For 8 crystals that contain copper, the bulk modulus, volume per atom, longitudinal speed of sound and transverse speed of sound given here were computed with MACE-MPA-0, using MACE.

```
crystal            bulk modulus (GPa)  volume per atom (Å³)  longitudinal speed of sound (km/s)  transverse speed of sound (km/s)
Ni3CuSn2 (P-6m2)               130.40                 14.38                                4.24                              1.68
Co2NiCu3Ir2 (P2)               195.71                 12.40                                4.92                              2.54
CaZn3Cu2 (Cmmm)                 65.00                 16.79                                4.29                              2.38
Ni5CuSe6 (R-3)                 104.69                 15.88                                4.25                              1.65
ScAl3Cu2O8 (R-3m)              162.75                 10.29                                7.62                              3.97
MnNi4Cu3 (I4/mmm)              158.93                 11.70                                5.51                              2.96
CoCu (P4/mmm)                  162.66                 11.46                                5.37                              2.80
Mn3Cu3Sn2 (Amm2)                74.63                 14.90                                3.90                              2.16
```

The highest longitudinal speed of sound in the set belongs to ScAl3Cu2O8 (7.62 km/s), and the lowest belongs to Mn3Cu3Sn2 (3.90 km/s). On the whole, the longitudinal speed of sound follows the transverse speed of sound. Where the transverse speed of sound is higher, the longitudinal speed of sound is usually higher too. Not every pair follows it, however. For Mn3Cu3Sn2 the transverse speed of sound is 2.16 km/s and for Ni5CuSe6 it is 1.65 km/s, so Mn3Cu3Sn2 has the higher transverse speed of sound, but its longitudinal speed of sound of 3.90 km/s is lower than the 4.25 km/s found for Ni5CuSe6.